# Table of maximum atomic spin moment and maximum gap near the Fermi level for point defects in crystals that contain magnesium

The table lists the calculated maximum atomic spin moment and maximum gap near the Fermi level of 8 point defects in crystals that contain magnesium, obtained with LDA in CP2K. The crystal structures were relaxed beforehand with PBEsol.

<table>
<tr><th>crystal</th><th>crystal structure</th><th>defect</th><th>max. spin moment of an atom (μB)</th><th>max. gap near the Fermi level (eV)</th></tr>
<tr><td>RbKMg2F6</td><td>P4/mmm</td><td>F vacancy (site 1 of 3), cell of 29 atoms</td><td>0.50</td><td>5.071</td></tr>
<tr><td>MgO</td><td>rock salt</td><td>P-doped, cell of 32 atoms</td><td>0.71</td><td>2.736</td></tr>
<tr><td>Mg5ZnO6</td><td>Cm</td><td>Mg vacancy (site 5 of 5), cell of 35 atoms</td><td>0.00</td><td>2.739</td></tr>
<tr><td>Mg3Al2N4</td><td>C2/c</td><td>Al vacancy, cell of 35 atoms</td><td>0.45</td><td>2.630</td></tr>
<tr><td>MgTiO3</td><td>R-3</td><td>Ti-on-Mg antisite, cell of 40 atoms</td><td>0.79</td><td>3.125</td></tr>
<tr><td>MgSnO3</td><td>R-3</td><td>Na-doped, cell of 40 atoms</td><td>0.10</td><td>2.513</td></tr>
<tr><td>MgZnCdO3</td><td>Cm</td><td>Mg vacancy, +1% biaxial strain in the (11-20) plane, cell of 23 atoms</td><td>0.00</td><td>1.043</td></tr>
<tr><td>Mg2VGaP4</td><td>I-4</td><td>Ga-on-V antisite, cell of 32 atoms</td><td>0.00</td><td>0.311</td></tr>
</table>

In most cases the maximum gap near the Fermi level is larger where the maximum atomic spin moment is larger. The tendency does not hold for the Al vacancy in Mg3Al2N4 and the Mg vacancy in Mg5ZnO6: the maximum atomic spin moment of the Al vacancy in Mg3Al2N4 is larger (0.45 μB against 0.00 μB), while its maximum gap near the Fermi level is smaller (2.630 eV against 2.739 eV).